## Crystals that contain titanium: longitudinal speed of sound, Young's modulus, elastic constant C12 and elastic constant C13

We calculated the longitudinal speed of sound, Young's modulus, elastic constant C12 and elastic constant C13 of 9 crystals that contain titanium. The method was MACE-MPA-0, and the program was MACE 0.3.16.

| crystal | structure | longitudinal speed of sound (km/s) | Young's modulus (GPa) | C12 (GPa) | C13 (GPa) |
|---|---|---|---|---|---|
| SrTiNiAs2 | I-4m2 | 4.37 | 75.5 | 46.5 | 46 |
| TiAlAg2 | P4/mmm | 4.51 | 84.8 | 75.1 | 103 |
| TiGe2SnO6 | R3m | 4.76 | 63.8 | 101.0 | 39 |
| TiAlIr | I4mm | 5.23 | 192.3 | 136.7 | 119 |
| TiAlNiRu | P4mm | 6.39 | 217.4 | 135.5 | 125 |
| ZrTi5O6 | P-62m | 6.81 | 166.7 | 127.7 | 131 |
| Hf2Ti2C3N | R-3m | 7.44 | 447.9 | 141.0 | 146 |
| TiVC | P4/nmm | 8.94 | 350.8 | 184.8 | 130 |
| ZrTiC2 | P4/mmm | 9.06 | 416.0 | 144.2 | 106 |

Sorting by elastic constant C12 roughly sorts the crystals by Young's modulus as well. Where the elastic constant C12 is higher, the Young's modulus is usually higher. TiVC and Hf2Ti2C3N run against this trend. TiVC has the higher elastic constant C12 (184.8 GPa against 141.0 GPa). Yet its Young's modulus is lower, at 350.8 GPa against 447.9 GPa. Averaged over the 3 crystals that contain carbon, the Young's modulus is 404.9 GPa. Averaged over the rest, it is 133.4 GPa. Of all crystals listed, Hf2Ti2C3N has the highest Young's modulus (447.9 GPa). TiGe2SnO6 has the lowest Young's modulus (63.8 GPa).

Whether every crystal listed here can be made is not shown by these calculations. Some are known only on paper.